A table of crystals that contain magnesium with their band gaps

Calculations with r2SCAN in VASP give the band gaps for the 8 crystals that contain magnesium in the table below. Before these calculations, the structures were relaxed with a different method, PBEsol. Note the difference in origin: the mean atomic mass follows from the formula, while the other values were calculated.

```
crystal              band gap (eV)  mean atomic mass (u)
NaMgF3 (Pnma)                  7.9                    21
Mg2ZrTiO6 (I4/m)               3.2                    28
MgZn4S5 (R3m)                  2.9                    45
Na2Mg2SbAs (Pccm)              1.7                    49
Mg2HgTe2Se (P3m1)              0.7                    97
Sr2MgWS6 (I4/m)                0.2                    58
Y4Mg2Ni2CuAg (Amm2)            0.0                    69
Mg2Ag2CO (R3m)                 0.0                    49
```

On the whole, the band gap is smaller where the mean atomic mass is higher, although this is a tendency and not a strict rule. Mg2HgTe2Se and Mg2Ag2CO go against the tendency. Although the mean atomic mass of Mg2HgTe2Se is higher (97 u versus 49 u), its band gap is larger than that of Mg2Ag2CO (0.7 eV versus 0.0 eV).